The table listed the longitudinal speed of sound, linear thermal expansion coefficient at 300 K and volume per atom of 9 crystals that contain nickel, calculated with PET-OMAD-S in UPET.

\begin{tabular}{lrrr}
\hline
crystal & longitudinal speed of sound (km/s) & linear thermal expansion at 300 K (×10⁻⁶/K) & volume per atom (Å³) \\
\hline
LaNi2 (cubic Laves) & 4.06 & 16.0 & 15.774 \\
YScNi2Bi2 (P-4m2) & 4.23 & 11.9 & 20.686 \\
Ni3Se2 (R32) & 4.97 & 12.3 & 14.492 \\
ZrTiNi2Sn2 (P-4m2) & 5.27 & 9.2 & 17.788 \\
NiCu (P4/mmm) & 5.44 & 14.1 & 10.758 \\
CdNi3C (Pm-3m) & 5.74 & 10.4 & 11.031 \\
NiIrSi4 (P4/mmm) & 5.78 & 9.1 & 14.090 \\
Al4Ni3Os (Im-3m) & 6.03 & 10.6 & 12.243 \\
AlNi (Pmmn) & 6.28 & 12.3 & 11.892 \\
\hline
\end{tabular}

Crystals with a higher longitudinal speed of sound tended to have a smaller volume per atom. Not every crystal followed this tendency. Al4Ni3Os, with a longitudinal speed of sound of 6.03 km/s, had a higher longitudinal speed of sound than NiCu (5.44 km/s), yet its volume per atom of 12.243 Å³ was larger than the 10.758 Å³ of NiCu. The volume per atom ranged from 10.758 Å³ for NiCu to 20.686 Å³ for YScNi2Bi2.